# Calculated Young's modulus, formation energy and elastic constant C11 for crystals that contain nickel

The table gives Young's modulus, formation energy and elastic constant C11 of 18 crystals that contain nickel. These are calculated values, obtained with PBE in VASP.

```
crystal,structure,Young's modulus (GPa),formation energy (eV/atom),C11 (GPa)
K2NiF6,Fm-3m,26,-2.22,32.87
LiGa2Ni,Heusler,116,-0.38,113.20
KNiF3,cubic perovskite,93,-2.22,130.06
Ni2CuSb,Heusler,77,-0.10,152.18
MnAlNiPd,P4mm,105,-0.45,162.42
NiCu3,Cu3Au type,137,0.01,187.71
Al3Ni,Cu3Au type,97,-0.22,187.87
Zr2NiPtSn2,R3m,170,-0.85,214.71
NiBiO3,R3c,144,-0.96,224.41
Fe2Co2NiPt,P4/mmm,185,-0.02,241.36
TiNiSi,half-Heusler,231,-0.76,261.45
NiH,rock salt,185,-0.04,274.52
FeNi3,Cu3Au type,249,-0.09,275.19
Al2NiRu,P4/mmm,254,-0.69,283.22
Al2CoNi,I4/mmm,184,-0.61,294.16
Ni3Si,Cu3Au type,271,-0.46,314.83
FeNi2,I4/mmm,226,-0.05,342.50
Ni4N,Pm-3m,171,0.09,353.66
```

The elastic constant C11 ranges from 32.87 GPa for K2NiF6 to 353.66 GPa for Ni4N. Sorting by Young's modulus roughly sorts by elastic constant C11 too. A higher Young's modulus mostly means a higher elastic constant C11. An exception: TiNiSi has a higher Young's modulus than Ni4N (231 GPa, 171 GPa), but a lower elastic constant C11 (261.45 GPa, 353.66 GPa). The Young's modulus of Zr2NiPtSn2 is 170 GPa, close to the 171 GPa of Ni4N. The elastic constant C11 is not close: 214.71 GPa for Zr2NiPtSn2, 353.66 GPa for Ni4N.